The density of states near the Fermi level and defect formation energy given below were computed for 6 point defects in crystals that contain titanium at the PBEsol level, with VASP used for all runs.

| crystal | crystal structure | defect | DOS within 0.4 eV of the Fermi level (states/eV per atom) | defect formation energy (eV) |
|---|---|---|---|---|
| ZrTi2CN2 | I4mm | N-on-C antisite, cell of 30 atoms | 0.3 | -1.89 |
| Zr2HfTiN4 | R3m | B interstitial, cell of 33 atoms | 0.3 | 4.26 |
| Ti2N | I4_1/amd | Ti vacancy, cell of 29 atoms | 0.6 | 4.11 |
| Ti2SiGe | P2/m | Si vacancy, +1.5% biaxial strain in the (001) plane, cell of 23 atoms | 0.7 | 2.32 |
| Ti3CoNi4Si4 | Pm | Ni vacancy (site 3 of 4), cell of 23 atoms | 0.7 | 1.83 |
| Ti4Si3Ge | P2/m | Ti-on-Si antisite (site 2 of 3), cell of 32 atoms | 0.7 | 0.83 |

In terms of defect formation energy, the B interstitial in Zr2HfTiN4 comes out on top with 4.26 eV, and the N-on-C antisite in ZrTi2CN2 at the bottom with -1.89 eV. In this set of crystals, defect formation energy and density of states near the Fermi level do not appear to be related in any clear way.

The energies given are for neutral defects, where atoms are exchanged with the pure elements.